Crystals of four elements: volume per atom, formation energy and maximum atomic spin moment

This table covers 12 crystals of four elements. Their volume per atom, formation energy and maximum atomic spin moment were calculated with PBE using VASP.

| crystal | volume per atom (Å³) | formation energy (eV/atom) | max. spin moment of an atom (μB) |
|---|---|---|---|
| V3Cr12Ni8B6 (Fm-3m) | 10.4 | -0.15 | 0.01 |
| CrNiAs6P2 (P-31c) | 16.8 | -0.08 | 0.00 |
| V2ZnP4O14 (P-1) | 12.0 | -2.13 | 1.89 |
| Na3MnInTl (C222_1) | 27.9 | 0.17 | 3.80 |
| TaRuPb2O6 (Fm-3m) | 13.1 | -1.63 | 0.76 |
| CoNiPdRu (Pmmm) | 13.0 | 0.20 | 1.83 |
| Mn2Cr2NiGe4 (Cmce) | 14.3 | 0.12 | 2.87 |
| Ba2HfVO6 (P4/mmm) | 13.8 | -2.99 | 0.96 |
| Sc9Co3WP (P6_3/mmc) | 18.6 | -0.36 | 0.00 |
| CoAgAu2Sn4 (P2/m) | 21.8 | -0.09 | 0.58 |
| NbVCrN3 (P-62m) | 10.1 | -0.89 | 1.14 |
| Cr6Ni2Ru4B (Fd-3m) | 12.3 | 0.24 | 0.00 |

Sorting the table by formation energy does not bring the maximum atomic spin moments into any clear order.